Crystals that contain barium: mean nearest-neighbour distance and effective hole mass

For 11 crystals that contain barium, the mean nearest-neighbour distance and effective hole mass were calculated with PBE+D3(BJ) using SIESTA 5.4.2, and the results are given below.

```
crystal     structure  mean nearest-neighbour distance (Å)  hole mass (mₑ)
BaSr2Sn3O9      P-3m1                                2.228             1.0
Ba3ZnP2S       P4/mmm                                2.737             0.3
BaCl2        fluorite                                3.165             1.2
BaLiTeF        P4/nmm                                2.719             0.7
Ba2NaLiP2       P-62m                                3.004             0.3
Ba2NaLiSb2      P-62m                                3.250             0.2
BaAuTeF        P4/nmm                                2.787             0.4
Ba2SrSn3O9      P-3m1                                2.247             1.0
BaLiP           P-62m                                2.996             0.3
BaLi4N2      I4_1/amd                                2.095             2.0
Ba2NaLiBi2      P-62m                                3.304             0.1
```

A larger effective hole mass is, as a rule, accompanied by a smaller mean nearest-neighbour distance. BaCl2 and Ba3ZnP2S go against this tendency. The effective hole mass of BaCl2 is larger (1.2 mₑ against 0.3 mₑ), yet its mean nearest-neighbour distance is larger: 3.165 Å against 2.737 Å. Averaged over the 3 crystals that contain sodium, the effective hole mass is 0.2 mₑ. For the rest it is 0.9 mₑ. Of all entries, BaLi4N2 has the largest effective hole mass (2.0 mₑ) and Ba2NaLiBi2 the smallest (0.1 mₑ).